Listed below are 12 films that contain cobalt with their maximum atomic spin moment and density of states near the Fermi level. All values were calculated with r2SCAN in VASP 6.6.1. All structures used here had first been relaxed with PBE.

```
crystal        crystal structure    film  max. spin moment of an atom (μB)  DOS within 0.2 eV of the Fermi level (states/eV per atom)
MnFeCoPt(110)               P4mm   4.1 Å                             4.026                                                      0.518
MnFe2Co(110)                P4mm   8.0 Å                             3.715                                                      0.834
Fe3Co2Pt(110)             P4/mmm   3.9 Å                             3.206                                                      0.615
Fe3CoNi2(010)               C2/m   5.4 Å                             3.174                                                      0.840
FeCo(11-20)              WC type   8.7 Å                             3.147                                                      0.534
FeCoNi2(110)                Pmm2   4.1 Å                             3.137                                                      0.826
CoNiPt2(110)                Pmmm   6.5 Å                             2.189                                                      0.825
CoNi3Pd2(010)               Amm2   7.5 Å                             2.181                                                      1.072
Co2NiIr(110)                Pmmm   4.2 Å                             2.102                                                      1.059
CoNiCu(010)                 Imm2   7.2 Å                             2.036                                                      0.764
CoCu(11-20)                 R-3m   7.5 Å                             2.023                                                      0.622
Co2Cu4Ag(100)               C2/m  15.8 Å                             2.006                                                      0.546
```

Of all crystals listed, CoNi3Pd2(010) has the highest density of states near the Fermi level, at 1.072 states/eV per atom, and MnFeCoPt(110) the lowest, at 0.518 states/eV per atom. Within this table, the density of states near the Fermi level gives no clear indication of the maximum atomic spin moment.